Crystals that contain vanadium: elastic constant C44 and net spin moment per atom

This table gives 18 crystals that contain vanadium and their elastic constant C44 and net spin moment per atom. All values come from PBEsol calculations run in VASP.

```
crystal	structure	C44 (GPa)	net moment per atom (μB)
VAu3	P4/mmm	58.89	0.000
Mg4VN4	P-43m	73.62	0.111
NbVC2	P-6m2	121.59	0.118
ZrVGe2	P4/mmm	16.58	0.135
Hf3VN4	P4/mmm	110.21	0.135
VNi2Sn	Heusler	68.34	0.151
TiVCN	P3m1	101.13	0.152
VFe2Si	Heusler	131.91	0.195
VAu	P4/nmm	66.06	0.205
VNiSi	half-Heusler	92.66	0.291
LiVO2	P4/mmm	139.32	0.295
Cs2VPbCl6	Fm-3m	9.29	0.300
VWSi	half-Heusler	17.78	0.319
TaVO4	I-4m2	37.07	0.319
VO2	P4_2/mnm	134.42	0.330
V2MnCo	P4/mmm	81.90	0.393
VNiP	half-Heusler	44.41	0.582
HfV	CsCl type	29.39	0.959
```

Knowing the net spin moment per atom of a crystal in this table says little about its elastic constant C44. Among these crystals, the elastic constant C44 is highest for LiVO2 and lowest for Cs2VPbCl6. The values are 139.32 GPa and 9.29 GPa.